### How films with (001) faces compare in surface energy, mean nearest-neighbour distance and ionisation energy

Calculations with PBE+D3 in CP2K supply the surface energy, mean nearest-neighbour distance and ionisation energy of 7 films with (001) faces, which the following table sets side by side.

```
crystal	crystal structure	film	surface energy (J/m²)	mean nearest-neighbour distance (Å)	ionisation energy (eV)
SrCO3(001)	Pnma	12.7 Å	0.8	1.5561	4.404
CaSe(001)	rock salt	11.8 Å	0.6	2.9419	4.907
KF(001)	rock salt	8.1 Å	0.3	2.6924	5.906
TeO2(001)	P4_32_12	7.4 Å	0.4	1.9671	6.684
SnO2(001)	rutile	6.4 Å	1.8	2.0121	6.947
GeO2(001)	P4_12_12	9.0 Å	1.5	1.7370	7.926
AlNO4(001)	P2_1	7.9 Å	-1.1	1.4011	8.275
```

The surface energies scatter without a clear trend when we order the crystals by mean nearest-neighbour distance.